### Change in volume per atom and distance to the site's neighbours across a set of point defects in crystals that contain hafnium

The 7 point defects in crystals that contain hafnium in the following table are characterised by their change in volume per atom and distance to the site's neighbours, each value being the result of a calculation with PET-OMat-S in UPET.

```
crystal   crystal structure                                                                defect  change in volume (%)  mean distance to neighbours (Å)
HfCu2Se3               C2/m                                             P-doped, cell of 24 atoms                -1.732                             2.54
Hf2Au                I4/mmm                                                              5.56% Nb                -0.613                             3.09
HfTiSi2              Pmc2_1                                                              12.5% Ta                -0.025                             2.72
HfNiSi                I-4m2  Al-doped, −0.75% biaxial strain in the (001) plane, cell of 24 atoms                 0.595                             2.53
Zr3HfCN3               Amm2                                            Bi-doped, cell of 32 atoms                 2.491                             2.45
Zr3HfO8                Pmm2                                            Bi-doped, cell of 24 atoms                 3.129                             2.23
Zr2HfN3              I4/mmm                                            Pb-doped, cell of 30 atoms                 3.235                             2.51
```

The distances to the site's neighbours range from 2.23 Å for Bi-doped Zr3HfO8 up to 3.09 Å for Hf2Au with 5.56% Nb. The distance to the site's neighbours and the change in volume per atom tend to run in opposite directions: where the distance to the site's neighbours is larger, the change in volume per atom is mostly smaller. The tendency does not hold everywhere. Compared with P-doped HfCu2Se3, Hf2Au with 5.56% Nb has the larger distance to the site's neighbours (3.09 Å against 2.54 Å) but a change in volume per atom that is larger, -0.613 % against -1.732 %. Although the distance to the site's neighbours of P-doped HfCu2Se3 (2.54 Å) is close to that of Pb-doped Zr2HfN3 (2.51 Å), the two are clearly apart in change in volume per atom, with -1.732 % against 3.235 %.